## Films with (001) faces, minimum direct gap and ionisation energy

Below are 7 films with (001) faces with their minimum direct gap and ionisation energy. All values were calculated in VASP 6.6.1 at the HSE03 level. All crystal structures had first been relaxed with PBEsol.

```json
[
  {"crystal": "AgCl(001)", "crystal structure": "rock salt", "film": "8.2 Å", "minimum direct gap (eV)": 3.9, "ionisation energy (eV)": 6.122},
  {"crystal": "YSc2N3(001)", "crystal structure": "–", "film": "7 Å, Sc at the surface", "minimum direct gap (eV)": 1.0, "ionisation energy (eV)": 4.252},
  {"crystal": "ZrHfO4(001)", "crystal structure": "P2_1/c", "film": "8.0 Å", "minimum direct gap (eV)": 4.6, "ionisation energy (eV)": 7.242},
  {"crystal": "HfO2(001)", "crystal structure": "rutile", "film": "8.0 Å", "minimum direct gap (eV)": 4.3, "ionisation energy (eV)": 6.141},
  {"crystal": "CaS(001)", "crystal structure": "rock salt", "film": "8.5 Å", "minimum direct gap (eV)": 3.3, "ionisation energy (eV)": 5.307},
  {"crystal": "MgO(001)", "crystal structure": "rock salt", "film": "6.3 Å", "minimum direct gap (eV)": 4.6, "ionisation energy (eV)": 6.163},
  {"crystal": "KI(001)", "crystal structure": "–", "film": "8 Å, K at the surface", "minimum direct gap (eV)": 4.5, "ionisation energy (eV)": 6.268}
]
```

Split by whether they contain oxygen: 3 crystals do, with a mean minimum direct gap of 4.5 eV, and the rest average 3.2 eV. In crystals whose ionisation energy is higher, the minimum direct gap is mostly larger. Compare KI(001) with MgO(001): KI(001) has the higher ionisation energy (6.268 eV against 6.163 eV) but the smaller minimum direct gap (4.5 eV against 4.6 eV).